**Formation energy, volume per atom and minimum optical phonon frequency in a set of crystals that contain nitrogen**

The table below lists the formation energy, volume per atom and minimum optical phonon frequency of 9 crystals that contain nitrogen, all calculated with PET-OMAD-S in UPET 0.3.1.

```
crystal     structure  formation energy (eV/atom)  volume per atom (Å³)  min. optical phonon at Γ (cm⁻¹)
Y2Sc4AlN7        Imm2                     −1.8014                 11.75                           −215.2
Zr3Hf3SiN7       I4mm                     −1.6308                 11.22                           −371.4
YScAl2N4         C2/m                     −1.5275                 10.54                            180.2
YSc4In2N7         R3m                     −1.3871                 11.98                             67.9
Ti2Ta2CN         P3m1                     −0.9712                 12.93                             53.5
TiAlN           I-4m2                     −0.9278                 11.62                            220.9
CdSiN2            R3m                     −0.2409                 12.05                            115.7
TaMo2SbN2        P4mm                     −0.1675                 13.10                             83.1
In2B4Sb5N        P3m1                      0.4870                 19.81                           −265.6
```

- The formation energy spans from −1.8014 eV/atom for Y2Sc4AlN7 to 0.4870 eV/atom for In2B4Sb5N.
- The formation energy and the volume per atom mostly rise together here.
- Not every pair fits. YScAl2N4 has a formation energy of −1.5275 eV/atom and Y2Sc4AlN7 one of −1.8014 eV/atom, so the formation energy of YScAl2N4 is higher, but the volume per atom of YScAl2N4 is smaller: 10.54 Å³, compared with 11.75 Å³ for Y2Sc4AlN7.
- Taking only the 3 crystals that contain yttrium, we get a mean formation energy of −1.5720 eV/atom. The other crystals give −0.5752 eV/atom.

Imaginary phonon frequencies are listed in the table as negative numbers. Where one appears, the structure is not stable in this form.